## Survey of formation energy, density and mean nearest-neighbour distance across crystals of space group Pmc2_1

This table reports calculated formation energy, density and mean nearest-neighbour distance for 12 crystals of space group Pmc2_1. All values come from r2SCAN calculations performed in VASP.

| crystal | formation energy (eV/atom) | density (g/cm³) | mean nearest-neighbour distance (Å) |
|---|---|---|---|
| Al4FeOs | −0.351 | 7.2 | 2.53 |
| Ni2SiGe | −0.359 | 7.2 | 2.29 |
| GaBPN | −0.386 | 4.4 | 1.80 |
| WMoN2 | −0.418 | 12.6 | 2.16 |
| B2PN | −0.434 | 3.2 | 1.70 |
| ScTaGa2Ni2 | −0.496 | 9.0 | 2.49 |
| ScTaGa2Pd2 | −0.600 | 9.7 | 2.60 |
| Al4RuOs | −0.605 | 8.0 | 2.57 |
| Rh2SiGe | −0.683 | 8.9 | 2.43 |
| LiHSe | −0.741 | 2.6 | 1.85 |
| ScTaGa2Pt2 | −0.799 | 12.8 | 2.59 |
| GaAlN2 | −1.183 | 4.7 | 1.90 |

The data suggest a general tendency: where the mean nearest-neighbour distance is larger, the density is usually higher too. One departure from the trend concerns Al4FeOs and WMoN2. With 2.53 Å against 2.16 Å, Al4FeOs has the larger mean nearest-neighbour distance, but its density (7.2 g/cm³) is lower than that of WMoN2 (12.6 g/cm³). The density ranges from 2.6 g/cm³ for LiHSe to 12.8 g/cm³ for ScTaGa2Pt2.